Listed here are 6 sheets that contain selenium together with their effective hole mass and ionisation energy, each calculated with r2SCAN+D3(BJ) in VASP. The structures used here are those obtained from a relaxation with PBE+D3(BJ).

| crystal | form | hole mass (mₑ) | ionisation energy (eV) |
|---|---|---|---|
| InSe | 2 layers | 2.3 | 5.91 |
| Sb2SeSI2 | single layer | 2.6 | 6.30 |
| Sb2Se3 | 2 layers | 0.7 | 5.13 |
| Bi2Se3 | 2 layers | 3.7 | 5.78 |
| GaInSe2 | 4 layers | 1.5 | 5.71 |
| Bi2Sb4Te3Se6 | single layer | 1.1 | 5.70 |

The ionisation energy ranges from 5.13 eV for Sb2Se3 to 6.30 eV for Sb2SeSI2. Crystals with a larger effective hole mass tend to have a higher ionisation energy as well. The tendency does not hold for Bi2Se3 and InSe. Although the effective hole mass of Bi2Se3 is larger (3.7 mₑ, compared with 2.3 mₑ), its ionisation energy of 5.78 eV is lower than the 5.91 eV of InSe.